Films that contain oxygen: calculated electron affinity, minimum direct gap and ionisation energy

For this exercise we take 8 films that contain oxygen and tabulate their electron affinity, minimum direct gap and ionisation energy, values that were calculated with PBE using CP2K. We start from structures that had already been relaxed with r2SCAN.

| crystal | crystal structure | film | electron affinity (eV) | minimum direct gap (eV) | ionisation energy (eV) |
|---|---|---|---|---|---|
| GeO2(001) | P4_12_12 | 14.4 Å | 5.8 | 2.2 | 8.027 |
| HfSiO4(100) | P-42_1m | 9.0 Å | 2.6 | 4.8 | 7.339 |
| SnO2(0001) | P3_221 | 8.4 Å | 5.4 | 2.0 | 7.285 |
| YNbO4(010) | Imm2 | 9.9 Å | 3.2 | 3.4 | 6.646 |
| Ag2CO3(001) | P2_1/m | 9.8 Å | 5.1 | 1.3 | 6.239 |
| PbSO3(010) | P2_1/m | 10.6 Å | 2.9 | 3.1 | 6.043 |
| LuYO3(11-20) | P3m1 | 5.5 Å | 1.6 | 2.4 | 3.788 |
| CsAuO(100) | Cmcm | 8.7 Å | 1.9 | 1.0 | 2.876 |

The electron affinity is largest for GeO2(001), at 5.8 eV, and smallest for LuYO3(11-20), at 1.6 eV. If we order the crystals by electron affinity, the ionisation energy mostly increases along the list, so a larger electron affinity tends to come with a higher ionisation energy. Ag2CO3(001) and HfSiO4(100) go against this tendency. Ag2CO3(001) has the larger electron affinity (5.1 eV against 2.6 eV), yet its ionisation energy is lower: 6.239 eV against 7.339 eV.